# Calculated maximum atomic spin moment and maximum gap near the Fermi level of point defects in crystals that contain scandium

Below are 9 point defects in crystals that contain scandium with their maximum atomic spin moment and maximum gap near the Fermi level. The values come from PBE calculations in VASP.

\begin{tabular}{lrrrr}
\hline
crystal & crystal structure & defect & max. spin moment of an atom (μB) & max. gap near the Fermi level (eV) \\
\hline
ScFe2BiO6 & R3 & Bi vacancy, cell of 39 atoms & 3.72 & 0.244 \\
Sc2P3H3O9 & P6\_3/m & Sc vacancy, cell of 33 atoms & 0.43 & 4.207 \\
ScInCdO4 & Imma & Cd vacancy, cell of 27 atoms & 0.38 & 1.598 \\
YScSi2O7 & C2 & Ga-doped, cell of 33 atoms & 0.31 & 4.607 \\
ScAgO2 & P6\_3/mmc & Sc vacancy, cell of 31 atoms & 0.30 & 1.962 \\
Sc4InN5 & Immm & N interstitial, cell of 31 atoms & 0.22 & 0.308 \\
ScBO3 & R-3c & Zn-doped, cell of 40 atoms & 0.14 & 4.013 \\
ScN & zinc blende & 12.5\% Mg & 0.11 & 2.695 \\
ScAlGa2N4 & P-42m & Ga interstitial, cell of 33 atoms & 0.11 & 0.817 \\
\hline
\end{tabular}

Across this table, the maximum atomic spin moment gives no clear guide to the maximum gap near the Fermi level.